# Results for films with (11-20) faces: band gap, surface energy and ionisation energy

In the table below are the band gap, surface energy and ionisation energy of 10 films with (11-20) faces. These values were not taken from elsewhere but calculated by us with PBEsol in SIESTA.

```
crystal           crystal structure   film  band gap (eV)  surface energy (J/m²)  ionisation energy (eV)
MgCdS2(11-20)                  P3m1  8.2 Å           2.62                  0.533                    6.31
Mg2Cd3Te5(11-20)                R3m  6.9 Å           1.99                  0.362                    5.43
MgAlInO4(11-20)                 R3m  8.2 Å           1.89                  1.408                    5.71
InAlN2(11-20)                  P3m1  6.6 Å           1.27                  1.606                    5.43
In2SbP(11-20)                  P3m1  8.7 Å           1.20                  0.408                    4.87
Li2NbBiO6(11-20)                R-3  5.2 Å           1.13                  0.929                    6.68
GaInBiSb(11-20)                 R3m  4.5 Å           0.96                  0.351                    4.53
SrAl2Si2(11-20)               P-3m1  4.2 Å           0.62                  0.961                    3.84
ScInN2(11-20)                  R-3m  9.8 Å           0.47                  2.263                    4.07
Al4SbP3(11-20)                  R3m  9.9 Å           0.27                  0.784                    4.86
```

- The ionisation energy ranges from 3.84 eV for SrAl2Si2(11-20) up to 6.68 eV for Li2NbBiO6(11-20).
- Looking across the table, the ionisation energy and the band gap mostly move together, so that a higher ionisation energy usually comes with a larger band gap.
- Against this trend, Li2NbBiO6(11-20) combines a higher ionisation energy than Mg2Cd3Te5(11-20) (6.68 eV versus 5.43 eV) with a band gap that is smaller (1.13 eV versus 1.99 eV).
- On average, the ionisation energy is 5.82 eV among the 3 crystals that contain magnesium, compared with 4.90 eV among the rest of the table.